**Films with (11-20) faces with their calculated ionisation energy and electron affinity**

Listed are 10 films with (11-20) faces and their ionisation energy and electron affinity. The calculations used r2SCAN and were carried out in the unnamed plane-wave code. The crystal structures were relaxed beforehand with PBEsol.

```
crystal            crystal structure   film  ionisation energy (eV)  electron affinity (eV)
CdSnO3(11-20)                    R-3  8.2 Å                    7.14                    5.43
Hf2CoCuGe2(11-20)                R3m  8.2 Å                    4.19                    4.11
GaInSb2(11-20)                  P3m1  4.5 Å                    5.24                    3.75
AlInSbP(11-20)                   R3m  4.2 Å                    5.58                    3.59
Zn4Se3S(11-20)                   R3m  5.9 Å                    5.98                    3.54
ScZnInO4(11-20)                  R3m  5.1 Å                    5.59                    3.38
Cd4As2S(11-20)                  P3m1  4.4 Å                    5.45                    3.34
ZnS(11-20)                    P6_3mc  5.7 Å                    6.40                    3.17
Mg2Zn3S5(11-20)                  R3m  5.8 Å                    6.34                    2.95
Mg3ZnO4(11-20)                  R-3m  7.5 Å                    4.76                    2.89
```

The electron affinity ranges from 2.89 eV for Mg3ZnO4(11-20) to 5.43 eV for CdSnO3(11-20). The electron affinity does not follow the ionisation energy in any consistent way here. The 5 crystals that contain zinc have a mean electron affinity of 3.19 eV. For the others, the mean is 4.04 eV.